Below you will find 10 crystals of space group I2_12_12_1 that contain phosphorus, together with their density and volume per atom. These numbers were calculated using MACE 0.3.16 and MACE-MPA-0. The mean atomic mass is included for comparison. It follows from the formula rather than from the calculations.

| crystal | mean atomic mass (u) | density (g/cm³) | volume per atom (Å³) |
|---|---|---|---|
| MgSiAsP | 40 | 2.9 | 22.49 |
| MgGeAsP | 51 | 3.5 | 23.80 |
| ZnSiAsP | 50 | 4.0 | 20.86 |
| AlBSbP | 48 | 4.1 | 19.44 |
| ZnSiSbP | 62 | 4.3 | 23.50 |
| CdSiAsP | 62 | 4.4 | 23.21 |
| GaInAsP | 73 | 4.8 | 25.08 |
| ZnSnAsP | 72 | 4.9 | 24.68 |
| InBAsP | 58 | 4.9 | 19.45 |
| InCuPI | 84 | 5.0 | 27.90 |

In most cases, a crystal whose volume per atom is larger also has a higher mean atomic mass. Not every pair follows this. The mean atomic mass of MgSiAsP (40 u) is lower than that of InBAsP (58 u), even though MgSiAsP has a larger volume per atom, 22.49 Å³ against 19.45 Å³. Of the crystals in the table, InCuPI has the largest volume per atom, at 27.90 Å³, and AlBSbP has the smallest, at 19.44 Å³.